Computed minimum direct gaps for crystals of space group P3m1

Calculations with r2SCAN+D3(BJ), run in VASP 6.6.1, provide the minimum direct gaps of the 14 crystals of space group P3m1 below. Before these calculations, a relaxation with r2SCAN fixed the crystal structures. Unlike the other columns, the mean atomic mass follows directly from the formula, not from the calculations.

\begin{tabular}{lrr}
\hline
crystal & minimum direct gap (eV) & mean atomic mass (u) \\
\hline
SiC & 3.340 & 20.0 \\
MgZnO2 & 2.307 & 30.4 \\
AlGa2InP4 & 1.423 & 50.6 \\
Al4SbAs2P & 0.930 & 51.3 \\
Zn5PbS6 & 1.306 & 60.5 \\
SiGe7 & 0.408 & 67.1 \\
Zn6TeSe3S2 & 0.821 & 68.4 \\
Zn4TeSe2S & 0.867 & 72.4 \\
Ga2InAs2P & 0.473 & 72.5 \\
AlGa2InAs4 & 0.695 & 72.6 \\
LuMgCuAs2 & 1.535 & 82.5 \\
AlGa2InSb4 & 0.253 & 96.0 \\
LuCdCuAs2 & 0.784 & 100.2 \\
ZnCdHgTe3 & 0.527 & 126.9 \\
\hline
\end{tabular}

At 3.340 eV, the minimum direct gap of SiC is the largest in the table. The smallest minimum direct gap belongs to AlGa2InSb4, with 0.253 eV. The mean atomic mass and the minimum direct gap mostly run in opposite directions: a higher mean atomic mass usually comes with a smaller minimum direct gap. One exception involves LuMgCuAs2 and SiGe7. The mean atomic mass of LuMgCuAs2 (82.5 u) exceeds that of SiGe7 (67.1 u), while its minimum direct gap (1.535 eV) is larger than that of SiGe7 (0.408 eV).